For 10 crystals of space group P-4m2 the elastic constant C11, formation energy and maximum zone-centre phonon frequency without LO shift were computed with r2SCAN, using the unnamed plane-wave code, and the results are listed below.

```
crystal  C11 (GPa)  formation energy (eV/atom)  max. phonon at Γ, no LO shift (cm⁻¹)
GaInSb2         87                       -0.22                                 199.7
InCuSe2        102                       -0.56                                 207.9
Ga2SbAs        121                       -0.31                                 244.9
TaW7           601                        0.07                                 259.0
In2SbP          96                       -0.26                                 279.7
CuInS2         124                       -0.66                                 306.0
AlInAs2        122                       -0.50                                 350.9
InBP2          185                       -0.02                                 644.9
AlBP2          232                       -0.34                                 671.9
TaNbC2         343                       -0.20                                 720.6
```

The elastic constant C11 and the maximum zone-centre phonon frequency without LO shift broadly move together here. A higher elastic constant C11 usually means a higher maximum zone-centre phonon frequency without LO shift, though not in every case. The trend does not hold everywhere. TaW7 has a higher elastic constant C11 than AlInAs2 (601 GPa vs. 122 GPa), and still its maximum zone-centre phonon frequency without LO shift (259.0 cm⁻¹) is lower than that of AlInAs2 (350.9 cm⁻¹). Looking at the elastic constant C11, the range runs from 87 GPa for GaInSb2 up to 601 GPa for TaW7. Splitting the table helps here: the 6 crystals that contain indium average 119 GPa in elastic constant C11, the others 324 GPa.